For 8 crystals that contain silver, we calculated the mean nearest-neighbour distance and density with PBEsol, using GPAW 26.7.0. The results are collected in the table. Unlike the other columns, the mean atomic mass comes straight from the formula and not from the calculations.

```
crystal     structure  mean atomic mass (u)  mean nearest-neighbour distance (Å)  density (g/cm³)
LiAgB2C2         Imm2                  26.7                                 1.90            4.977
GaCd2AgS4      Pmn2_1                  66.3                                 2.38            4.807
MgAg2SnS4         I-4                  60.9                                 2.45            4.354
AgSnB        P6_3/mmc                  79.1                                 2.49            7.497
Li2Ag          P6/mmm                  40.6                                 2.63            4.272
ZnInAgTe3          Cm                 111.8                                 2.66            5.982
AgPt            P-3m1                 151.5                                 2.77           16.040
NaSc2AgTe4     P4/mmm                  91.4                                 2.93            5.964
```

With 16.040 g/cm³, the density of AgPt is the highest in this table. The density of Li2Ag, 4.272 g/cm³, is the lowest. As a tendency, a crystal with a higher density also has a higher mean atomic mass. One exception is LiAgB2C2, whose density of 4.977 g/cm³ is higher than the 4.354 g/cm³ of MgAg2SnS4, whilst its mean atomic mass, 26.7 u, is lower than 60.9 u. Because density equals the mean atomic mass divided by the volume per atom, MgAg2SnS4 can be less dense than LiAgB2C2 despite its heavier atoms. Its volume per atom is 23.2 Å³, against 8.9 Å³ for LiAgB2C2.